Calculated effective hole mass and minimum direct gap for crystals of four elements

In this exercise we look at 15 crystals of four elements. Their effective hole mass and minimum direct gap were calculated with LAK, using VASP 6.6.1, and are listed in the table. Structures were not relaxed with the method used here but earlier, with LDA.

| crystal | structure | hole mass (mₑ) | minimum direct gap (eV) |
|---|---|---|---|
| Al3Ga3Sb5P | P3m1 | 0.170 | 0.641 |
| AlGa2InSb4 | Cm | 0.143 | 0.719 |
| Li2Bi2Se3S | Imm2 | 0.129 | 1.001 |
| TaSn2BiO6 | I4/m | 0.476 | 2.204 |
| Li2NbBiO6 | R3 | 2.013 | 2.232 |
| TaPb2BiO6 | I4/m | 0.460 | 2.352 |
| RbLiPb2Cl6 | P4/mmm | 0.193 | 2.414 |
| CsLiPb2Cl6 | P4/mmm | 0.198 | 2.426 |
| Ba2ZrTiO6 | P4/mmm | 1.276 | 3.077 |
| Ca2TiSnO6 | P4/mmm | 1.162 | 3.253 |
| YTaSi2O8 | I-4m2 | 2.487 | 4.396 |
| ScTaSi2O8 | I-4m2 | 2.463 | 4.761 |
| Sc2AlInO6 | R3 | 1.862 | 4.772 |
| Lu2AlGaO6 | C2/m | 2.173 | 5.013 |
| TaAlSi2O8 | I-4m2 | 1.916 | 5.223 |

A larger effective hole mass mostly goes with a larger minimum direct gap in this table. Compare Li2NbBiO6 with Ca2TiSnO6. The effective hole mass of Li2NbBiO6 is larger (2.013 mₑ against 1.162 mₑ), while its minimum direct gap is smaller (2.232 eV against 3.253 eV). Grouping the crystals helps here: the 10 that contain oxygen have a mean minimum direct gap of 3.728 eV, the rest a mean of 1.440 eV. TaAlSi2O8 has the largest minimum direct gap in the table, 5.223 eV, and Al3Ga3Sb5P the smallest, 0.641 eV. Whether each of these crystals can be made is not shown by calculations of this kind, and a few of them exist only on paper.